For 10 crystals of space group Pmmm, the table shows the mean nearest-neighbour distances. These were obtained from PBEsol calculations in GPAW 26.7.0. The mean atomic mass is not a result of the calculations. It follows from the formula.

```json
[
  {"crystal": "VMoB4", "mean atomic mass (u)": 32, "mean nearest-neighbour distance (Å)": 1.927},
  {"crystal": "Nb2RuWO8", "mean atomic mass (u)": 50, "mean nearest-neighbour distance (Å)": 1.983},
  {"crystal": "Ba2ScCu3O7", "mean atomic mass (u)": 48, "mean nearest-neighbour distance (Å)": 2.053},
  {"crystal": "Ti2CN", "mean atomic mass (u)": 30, "mean nearest-neighbour distance (Å)": 2.113},
  {"crystal": "Co3Pd", "mean atomic mass (u)": 71, "mean nearest-neighbour distance (Å)": 2.429},
  {"crystal": "Zr2TaWSi4", "mean atomic mass (u)": 82, "mean nearest-neighbour distance (Å)": 2.601},
  {"crystal": "Ti2AlCu", "mean atomic mass (u)": 47, "mean nearest-neighbour distance (Å)": 2.609},
  {"crystal": "Hf2SiGe", "mean atomic mass (u)": 114, "mean nearest-neighbour distance (Å)": 2.713},
  {"crystal": "TiTaAl2", "mean atomic mass (u)": 71, "mean nearest-neighbour distance (Å)": 2.801},
  {"crystal": "Ta3Nb5", "mean atomic mass (u)": 126, "mean nearest-neighbour distance (Å)": 2.824}
]
```

Of all crystals in the table, Ta3Nb5 has the largest mean nearest-neighbour distance, at 2.824 Å. The smallest mean nearest-neighbour distance belongs to VMoB4, at 1.927 Å. As a tendency, the mean nearest-neighbour distance is larger in crystals whose mean atomic mass is higher. This does not hold for every pair. Compare Nb2RuWO8 with Ti2CN. The mean atomic mass is higher for Nb2RuWO8 (50 u) than for Ti2CN (30 u). Still, the mean nearest-neighbour distance of Nb2RuWO8 is smaller, at 1.983 Å against 2.113 Å. The tendency also fails for Co3Pd and Ti2AlCu. Of the two, Co3Pd has the higher mean atomic mass, 71 u against 47 u. Even so, its mean nearest-neighbour distance of 2.429 Å is smaller than the value of 2.609 Å for Ti2AlCu.